### Mean nearest-neighbour distance and surface energy of films with (001) faces

This table reports the mean nearest-neighbour distance and surface energy of 9 films with (001) faces, calculated with PET-MAD-S 1.6 using UPET 0.3.1.

| crystal | crystal structure | film | mean nearest-neighbour distance (Å) | surface energy (J/m²) |
|---|---|---|---|---|
| OsSi(001) | P2_13 | 7.2 Å | 2.4076 | 3.00 |
| WMo2Si6(001) | C222 | 13.2 Å | 2.5184 | 1.76 |
| Hf2TiN3(001) | Immm | 4.7 Å | 2.1571 | 3.13 |
| Ti2Ta2Nb2C3(001) | C2/m | 7.2 Å | 2.1170 | 2.49 |
| HfC(001) | rock salt | 6.9 Å | 2.2692 | 1.88 |
| MgZn(001) | C2/m | 18.4 Å | 2.7323 | 0.88 |
| YS(001) | rock salt | 11.1 Å | 2.6982 | 0.60 |
| LaBi(001) | rock salt | 6.7 Å | 3.2792 | 0.48 |
| PdSe2(001) | Pa-3 | 6.3 Å | 2.4602 | 0.23 |

With 3.2792 Å, LaBi(001) shows the largest mean nearest-neighbour distance in the table, while the smallest mean nearest-neighbour distance, 2.1170 Å, belongs to Ti2Ta2Nb2C3(001). In most cases, a larger mean nearest-neighbour distance goes together with a lower surface energy. This does not hold for MgZn(001) compared with PdSe2(001). With a larger mean nearest-neighbour distance, 2.7323 Å versus 2.4602 Å, MgZn(001) nonetheless has a higher surface energy, 0.88 J/m² versus 0.23 J/m².